MACE 0.3.16 was used with MACE-MPA-0 to calculate the maximum zone-centre phonon frequency without LO shift, minimum optical phonon frequency and formation energy of the 12 crystals that contain strontium tabulated below. Unlike the other columns, the mean atomic mass comes straight from the composition and involves no calculation of the crystal.

```json
[
  {"crystal": "SrTi2SnO6", "structure": "I-42m", "mean atomic mass (u)": 39.81, "max. phonon at Γ, no LO shift (cm⁻¹)": 768, "min. optical phonon at Γ (cm⁻¹)": -155.21, "formation energy (eV/atom)": -2.836},
  {"crystal": "SrCaZr2O6", "structure": "I-42m", "mean atomic mass (u)": 40.61, "max. phonon at Γ, no LO shift (cm⁻¹)": 772, "min. optical phonon at Γ (cm⁻¹)": -134.90, "formation energy (eV/atom)": -3.370},
  {"crystal": "Sr3ZrTiO7", "structure": "I4mm", "mean atomic mass (u)": 42.83, "max. phonon at Γ, no LO shift (cm⁻¹)": 707, "min. optical phonon at Γ (cm⁻¹)": -196.72, "formation energy (eV/atom)": -3.240},
  {"crystal": "Sr2NbSnO6", "structure": "I4/m", "mean atomic mass (u)": 48.29, "max. phonon at Γ, no LO shift (cm⁻¹)": 522, "min. optical phonon at Γ (cm⁻¹)": -80.14, "formation energy (eV/atom)": -2.615},
  {"crystal": "SrCaHfNbO6", "structure": "I-4", "mean atomic mass (u)": 49.51, "max. phonon at Γ, no LO shift (cm⁻¹)": 708, "min. optical phonon at Γ (cm⁻¹)": -113.72, "formation energy (eV/atom)": -3.179},
  {"crystal": "SrCaTa2O6", "structure": "I-42m", "mean atomic mass (u)": 58.56, "max. phonon at Γ, no LO shift (cm⁻¹)": 676, "min. optical phonon at Γ (cm⁻¹)": -88.59, "formation energy (eV/atom)": -2.988},
  {"crystal": "Sr4SeS3", "structure": "Pm-3m", "mean atomic mass (u)": 65.70, "max. phonon at Γ, no LO shift (cm⁻¹)": 179, "min. optical phonon at Γ (cm⁻¹)": 70.24, "formation energy (eV/atom)": -2.123},
  {"crystal": "SrHf3O6", "structure": "R32", "mean atomic mass (u)": 71.91, "max. phonon at Γ, no LO shift (cm⁻¹)": 653, "min. optical phonon at Γ (cm⁻¹)": -227.31, "formation energy (eV/atom)": -3.134},
  {"crystal": "Sr2SBr2", "structure": "Ibam", "mean atomic mass (u)": 73.42, "max. phonon at Γ, no LO shift (cm⁻¹)": 275, "min. optical phonon at Γ (cm⁻¹)": -29.13, "formation energy (eV/atom)": -2.134},
  {"crystal": "SrLi2TaNbSe7", "structure": "Cmmm", "mean atomic mass (u)": 77.35, "max. phonon at Γ, no LO shift (cm⁻¹)": 321, "min. optical phonon at Γ (cm⁻¹)": -87.59, "formation energy (eV/atom)": -0.915},
  {"crystal": "Sr3SnSe", "structure": "P3m1", "mean atomic mass (u)": 92.11, "max. phonon at Γ, no LO shift (cm⁻¹)": 160, "min. optical phonon at Γ (cm⁻¹)": 31.94, "formation energy (eV/atom)": -0.869},
  {"crystal": "BaSrSn", "structure": "Imm2", "mean atomic mass (u)": 114.55, "max. phonon at Γ, no LO shift (cm⁻¹)": 107, "min. optical phonon at Γ (cm⁻¹)": 31.29, "formation energy (eV/atom)": -0.487}
]
```

Of the crystals listed, SrHf3O6 has the lowest minimum optical phonon frequency (−227.31 cm⁻¹) and Sr4SeS3 the highest (70.24 cm⁻¹). There is a broad tendency for a higher maximum zone-centre phonon frequency without LO shift to go with a lower minimum optical phonon frequency.

The trend does not hold for SrCaZr2O6 and SrHf3O6. Although SrCaZr2O6 has the higher maximum zone-centre phonon frequency without LO shift of the two (772 cm⁻¹ versus 653 cm⁻¹), its minimum optical phonon frequency of −134.90 cm⁻¹ is higher than that of SrHf3O6 (−227.31 cm⁻¹). Taking only the 7 crystals that contain oxygen, the mean minimum optical phonon frequency comes to −142.37 cm⁻¹. The other crystals give a mean of 3.35 cm⁻¹. In the phonon frequency table, a negative entry stands for an imaginary frequency. Such a frequency means that the structure is unstable in the form given. Please bear in mind that some of these crystals exist only on paper, and calculations like these do not show which can be made.